### The change in volume per atom and distance to the site's neighbours of tantalum-doped crystals

The values in the table below are the change in volume per atom and distance to the site's neighbours of 19 tantalum-doped crystals, calculated with PET-OMat-S using UPET.

| crystal | crystal structure | defect | change in volume (%) | mean distance to neighbours (Å) |
|---|---|---|---|---|
| ZrCdSeC | P3m1 | Ta-doped, cell of 36 atoms | -0.85 | 1.8803 |
| SnPb2O4 | P4_2/mbc | Ta-doped, cell of 28 atoms | -0.80 | 2.0255 |
| ZnCdSn2Sb4 | I-4 | Ta-doped, cell of 32 atoms | -0.79 | 2.7086 |
| Zr3HfO8 | P-4m2 | Ta-doped, cell of 48 atoms | -0.58 | 1.9294 |
| Hf4CN3 | Cmmm | Ta-doped, cell of 32 atoms | -0.57 | 2.2692 |
| Hf2Ti3C2N3 | R3m | Ta-doped, cell of 40 atoms | -0.49 | 2.2253 |
| ZrHfN2 | P4/mmm | Ta-doped, −0.8% biaxial strain in the (001) plane, cell of 32 atoms | -0.41 | 2.2296 |
| ZnSnO3 | R-3 | Ta-doped, cell of 40 atoms | -0.25 | 2.0258 |
| NbN | I4_1md | Ta-doped, cell of 36 atoms | -0.09 | 2.2326 |
| NbC | rock salt | Ta-doped, cell of 32 atoms | -0.09 | 2.2282 |
| MoN | P6_3/mmc | Ta-doped, cell of 32 atoms | 0.48 | 2.1650 |
| Ti2Si3C5 | P3m1 | Ta-doped, cell of 30 atoms | 0.64 | 2.0387 |
| Al5Mo | R-3c | Ta-doped, cell of 48 atoms | 0.67 | 2.8168 |
| Sr2ZnMoO6 | I4/m | Ta-doped, cell of 40 atoms | 0.78 | 1.9979 |
| TiSe2O6 | P2_1/c | Ta-doped, cell of 36 atoms | 0.87 | 1.9909 |
| Ge | diamond | Ta-doped, cell of 32 atoms | 0.98 | 2.5534 |
| HfWO5 | Pmma | Ta-doped, cell of 28 atoms | 1.06 | 1.9801 |
| ZrV2 | cubic Laves | Ta-doped, cell of 24 atoms | 1.59 | 2.6821 |
| WMoO6 | P4cc | Ta-doped, cell of 32 atoms | 1.99 | 1.9572 |

I looked for a link between the change in volume per atom and the distance to the site's neighbours, but within this table there is none that stands out. A similar change in volume per atom does not guarantee a similar distance to the site's neighbours: Ta-doped SnPb2O4 and Ta-doped ZnCdSn2Sb4 have changes in volume per atom of -0.80 % and -0.79 % but distances to the site's neighbours of 2.0255 Å and 2.7086 Å. Ta-doped Al5Mo comes out with the largest distance to the site's neighbours in the table (2.8168 Å), and Ta-doped ZrCdSeC with the smallest distance to the site's neighbours (1.8803 Å).